### Poisson's ratio and effective electron mass of crystals that contain silicon

We calculated the Poisson's ratio and effective electron mass of 9 crystals that contain silicon with rVV10. The calculations were run in the unnamed plane-wave code. The results are in the table. The mean atomic mass is fixed by the formula. The calculations do not change it.

| crystal | structure | Poisson's ratio | mean atomic mass (u) | electron mass (mₑ) |
|---|---|---|---|---|
| SiH22C16Br6N2F2 | P-1 | 0.358 | 16.1 | 2.15 |
| Si3GeS8 | I-42m | 0.272 | 34.4 | 0.42 |
| SiGe3S8 | I-42m | 0.282 | 41.9 | 0.25 |
| PdSiS3 | C2/m | 0.318 | 46.1 | 0.49 |
| ZnAl2SiAs4 | I-42m | 0.244 | 55.9 | 0.07 |
| Si4Se7S | P3m1 | 0.246 | 58.1 | 0.40 |
| ZnSiSe3 | R-3 | 0.326 | 66.1 | 0.06 |
| Cr2SiGeSe6 | R3 | 0.277 | 67.9 | 1.25 |
| SiBiTe3 | R-3 | 0.279 | 124.0 | 0.10 |

SiH22C16Br6N2F2 has the highest Poisson's ratio in the table, at 0.358. ZnAl2SiAs4 has the lowest Poisson's ratio, at 0.244. There is no clear trend between Poisson's ratio and effective electron mass in this set of crystals. A similar Poisson's ratio does not mean a similar effective electron mass. Cr2SiGeSe6 and SiBiTe3 have 0.277 and 0.279 for Poisson's ratio. For effective electron mass they have 1.25 mₑ and 0.10 mₑ.